This brief covers 9 point defects in crystals that contain gallium. For each, it gives distance to the site's neighbours and change in volume per atom. The values come from r2SCAN+D3(BJ) calculations run in GPAW 26.7.0.

| crystal | crystal structure | defect | mean distance to neighbours (Å) | change in volume (%) |
|---|---|---|---|---|
| GaInO3 | R3c | 25% Pb | 2.330 | 2.0 |
| Ga3InS4 | P3m1 | Te-doped, cell of 32 atoms | 2.598 | 3.0 |
| Al2GaInSb2As2 | Pm | 25% S, +1.2% biaxial strain in the (001) plane | 2.602 | −1.0 |
| Al2Ga2Sb3P | Pm | 16.7% Sn | 2.631 | −0.1 |
| GaTlTeSe | R3m | Br-doped, cell of 28 atoms | 2.691 | 0.3 |
| GaTe | P6_3/mmc | Cd-doped, cell of 32 atoms | 2.706 | 0.0 |
| GaIn3Se2S2 | Pm | 25% Br | 2.853 | 0.8 |
| Ga3InSe4 | P3m1 | 25% Sb, −1% biaxial strain in the (0001) plane | 2.874 | 4.0 |
| GaInTe2 | P3m1 | 16.7% Br | 2.964 | −3.0 |

In this set, the distance to the site's neighbours does not follow the change in volume per atom in any clear way. For change in volume per atom, Ga3InSe4 with 25% Sb leads with 4.0 %. GaInTe2 with 16.7% Br comes last with −3.0 %.